# Crystals that contain selenium: band gaps

The following 16 crystals that contain selenium were calculated with PBE in Quantum ESPRESSO, and the table reports their band gaps. The geometries were taken from an earlier relaxation performed with PBEsol. The mean atomic mass column follows from the formula of each crystal and is included for reference.

```
crystal     structure  band gap (eV)  mean atomic mass (u)
Sn5Te4Se       I4/mmm          0.000                 118.3
TlCu4Se3       P4/mmm          0.000                  86.9
PdPtSe4        P2_1/c          0.000                 102.9
Zn3Te2Se        P-3m1          0.000                  88.4
Ni3Se4           C2/m          0.000                  70.3
Cd3HgSe4         P3m1          0.000                 106.7
TaSbSe5          I4mm          0.000                  99.7
SnPb2TeSe2       I4mm          0.232                 136.4
LiZr2BiSe6       Pmm2          0.371                  87.2
Cd3Te2Se        I-4m2          0.575                 111.9
Cd4Te3Se        P-43m          0.601                 113.9
BiSbSe3          Pnma          0.816                 113.5
SeICl             R-3          1.073                  80.4
NaBiTeSe          R3m          1.202                 109.6
Mg5Se2S3          R3m          2.690                  37.6
TiSnSe4O12        P-1          2.747                  37.5
```

The mean atomic mass and the band gap appear to be unrelated for the crystals considered here.